The table lists the maximum atomic spin moment and density of states near the Fermi level of 7 sheets that contain vanadium, calculated with revPBE in GPAW 26.7.0. All structures come from an earlier relaxation with PBE.

| crystal | max. spin moment of an atom (μB) | DOS within 0.2 eV of the Fermi level (states/eV per atom) |
|---|---|---|
| VMo2S6 | 0.35 | 0.329 |
| VWSe2S2 | 0.38 | 0.413 |
| V2WS6 | 0.49 | 0.478 |
| VSnSe3S | 0.92 | 0.458 |
| VSn2S6 | 1.01 | 0.358 |
| Hf2VS6 | 1.05 | 0.492 |
| V2SbPSe6 | 1.87 | 0.782 |

A larger maximum atomic spin moment mostly goes with a higher density of states near the Fermi level. Compared with V2WS6, VSn2S6 has the larger maximum atomic spin moment (1.01 μB against 0.49 μB) and still the lower density of states near the Fermi level (0.358 states/eV per atom against 0.478 states/eV per atom). The density of states near the Fermi level ranges from 0.329 states/eV per atom for VMo2S6 to 0.782 states/eV per atom for V2SbPSe6.